# Table of maximum atomic spin moment and work function for films that contain manganese

The table lists the maximum atomic spin moment and work function of 8 films that contain manganese, calculated with PW91 in GPAW. The structures were relaxed beforehand with PBE.

```
crystal	crystal structure	film	max. spin moment of an atom (μB)	work function (eV)
Mn3Zn3Te4S2(10-10)	–	11 Å, S at the surface	3.944	5.234
MnSi(001)	P2_13	9.0 Å	2.734	4.313
MnZnTe2(10-10)	–	11 Å, Te at the surface	4.049	4.853
MnFe4(111)	–	8 Å, Mn at the surface	3.755	3.734
BaMnCoGe2(010)	Fdd2	5.3 Å	3.512	2.819
Mn3Zn3Te4Se2(10-10)	–	11 Å, Se at the surface	4.093	5.008
MnO(110)	rock salt	9.4 Å	4.253	3.519
Mn2BiSb(11-20)	P-6m2	6.3 Å	3.658	4.232
```

No clear trend links maximum atomic spin moment and work function across these crystals. MnO(110) has the largest maximum atomic spin moment in the table (4.253 μB), and MnSi(001) has the smallest (2.734 μB).